Results for crystals that contain nitrogen: densities of states near the Fermi level

The table lists the densities of states near the Fermi level of 9 crystals that contain nitrogen, calculated with LDA in GPAW. The structures used here come from an earlier relaxation with r2SCAN. Unlike the other columns, the mean atomic mass does not come from the calculations but from the formula. Calculations of this kind say nothing about synthesisability. Some of the crystals listed are known only on paper.

```json
[
  {"crystal": "NbN", "structure": "WC type", "mean atomic mass (u)": 53.46, "DOS within 0.2 eV of the Fermi level (states/eV per atom)": 0.129},
  {"crystal": "ZnCuN", "structure": "half-Heusler", "mean atomic mass (u)": 47.64, "DOS within 0.2 eV of the Fermi level (states/eV per atom)": 0.139},
  {"crystal": "TaN", "structure": "NiAs type", "mean atomic mass (u)": 97.48, "DOS within 0.2 eV of the Fermi level (states/eV per atom)": 0.184},
  {"crystal": "Zr2HfMoN4", "structure": "C2/m", "mean atomic mass (u)": 64.11, "DOS within 0.2 eV of the Fermi level (states/eV per atom)": 0.186},
  {"crystal": "TaW3C2N2", "structure": "Cm", "mean atomic mass (u)": 98.06, "DOS within 0.2 eV of the Fermi level (states/eV per atom)": 0.224},
  {"crystal": "Zr2WMoN4", "structure": "Cm", "mean atomic mass (u)": 64.78, "DOS within 0.2 eV of the Fermi level (states/eV per atom)": 0.320},
  {"crystal": "WMoN2", "structure": "Pmma", "mean atomic mass (u)": 76.95, "DOS within 0.2 eV of the Fermi level (states/eV per atom)": 0.438},
  {"crystal": "Ti2Ta2VN5", "structure": "P-6m2", "mean atomic mass (u)": 57.86, "DOS within 0.2 eV of the Fermi level (states/eV per atom)": 0.525},
  {"crystal": "ZrTiVN3", "structure": "P3m1", "mean atomic mass (u)": 38.68, "DOS within 0.2 eV of the Fermi level (states/eV per atom)": 0.532}
]
```

There is no clear relation between density of states near the Fermi level and mean atomic mass in this table.